Computed electron affinity and band gap of selected films that contain hafnium

Listed here are 19 films that contain hafnium together with their electron affinity and band gap, each obtained from an HSE06@PBE calculation in GPAW. All structures used here had first been relaxed with PBEsol.

| crystal | crystal structure | film | electron affinity (eV) | band gap (eV) |
|---|---|---|---|---|
| Li2HfF6(10-10) | P-31m | 4.3 Å | 1.03 | 9.4 |
| CaHfO2F2(11-20) | R3m | 5.5 Å | 2.24 | 6.2 |
| HfO2(001) | rutile | 11.2 Å | 1.61 | 5.1 |
| HfGeO4(100) | I-4m2 | 3.8 Å | 4.10 | 5.0 |
| Zr2Hf3O10(001) | – | 8 Å, Zr at the surface | 1.37 | 4.9 |
| HfNF(110) | half-Heusler | 12.7 Å | 1.45 | 4.3 |
| ZrHfO4(010) | Pmmn | 5.4 Å | 1.52 | 4.3 |
| BaLaHfBiO6(001) | – | 9 Å, Bi at the surface | 2.14 | 4.2 |
| Hf2In2O7(010) | C2/m | 4.5 Å | 3.68 | 4.1 |
| ZrHfSO3(010) | – | 10 Å, S at the surface | 3.96 | 3.7 |
| HfSnO4(100) | Cmmm | 6.8 Å | 5.52 | 3.4 |
| ZrHfS4(010) | P2_1/c | 6.3 Å | 4.08 | 3.3 |
| Hf3S2O4(100) | – | 8 Å, S at the surface | 4.57 | 2.7 |
| HfSnS4(100) | P2_1 | 6.2 Å | 4.81 | 2.5 |
| Hf3Sn3S4O8(010) | – | 7 Å, S at the surface | 5.04 | 2.2 |
| Hf3Se2O4(100) | – | 8 Å, Se at the surface | 4.39 | 1.7 |
| Hf3Sn3S10O2(110) | – | 8 Å, O at the surface | 4.84 | 1.7 |
| Hf5Se2O8(100) | – | 12 Å, Se at the surface | 4.40 | 1.3 |
| HfGeTe4(110) | Cmc2_1 | 7.7 Å | 3.92 | 1.2 |

In general, the electron affinity tends to be smaller where the band gap is larger, though not in every case. HfSnO4(100) goes against this trend. Its band gap is larger than that of HfGeTe4(110), 3.4 eV against 1.2 eV. Yet its electron affinity is larger, 5.52 eV against 3.92 eV. The tendency is broken again by CaHfO2F2(11-20) and HfNF(110). With 6.2 eV, the band gap of CaHfO2F2(11-20) is larger than the 4.3 eV of HfNF(110), whereas its electron affinity is larger, at 2.24 eV compared with 1.45 eV. Of all entries, HfGeTe4(110) has the smallest band gap at 1.2 eV, and Li2HfF6(10-10) the largest at 9.4 eV.